**Calculated volume per atom and Poisson's ratio of crystals that contain copper**

For 18 crystals that contain copper, the table gives the volume per atom and Poisson's ratio as we calculate them with MACE-MPA-0, using MACE.

| crystal | structure | volume per atom (Å³) | Poisson's ratio |
|---|---|---|---|
| CuAu3Sn4 | C2/m | 22.753 | 0.3897 |
| Y3Zn2Cu | P4/mmm | 22.345 | 0.2762 |
| HfCd2Cu4SnS8 | Amm2 | 21.723 | 0.3566 |
| ScInCu2S4 | P222_1 | 21.675 | 0.3810 |
| ZrCu2Hg | Heusler | 16.543 | 0.3221 |
| Li2InCu | F-43m | 15.985 | 0.2414 |
| MnCuAg2 | P4/mmm | 15.957 | 0.3602 |
| AlCu2Au | Pmmm | 14.096 | 0.3775 |
| Al3NiCuPt | Amm2 | 13.580 | 0.3657 |
| CuRu3 | Pmm2 | 13.377 | 0.3166 |
| NiCu2Ag | P4mm | 13.264 | 0.3377 |
| Cu3Ru | P-6m2 | 12.616 | 0.3368 |
| ScGaCu2O4 | C2/m | 12.302 | 0.3406 |
| Co3Cu2Pd | P3m1 | 12.181 | 0.2922 |
| VCoCu | I4mm | 11.986 | 0.3982 |
| Co3NiCu2 | Cm | 11.292 | 0.2935 |
| Co10NiCu | P3m1 | 10.974 | 0.3030 |
| LiCuO2 | R-3m | 8.924 | 0.3146 |

The Poisson's ratio does not follow the volume per atom in any clear way in this set. A close match in volume per atom (22.753 Å³ for CuAu3Sn4, 22.345 Å³ for Y3Zn2Cu) does not carry over to the Poisson's ratio, which is 0.3897 for CuAu3Sn4 and 0.2762 for Y3Zn2Cu.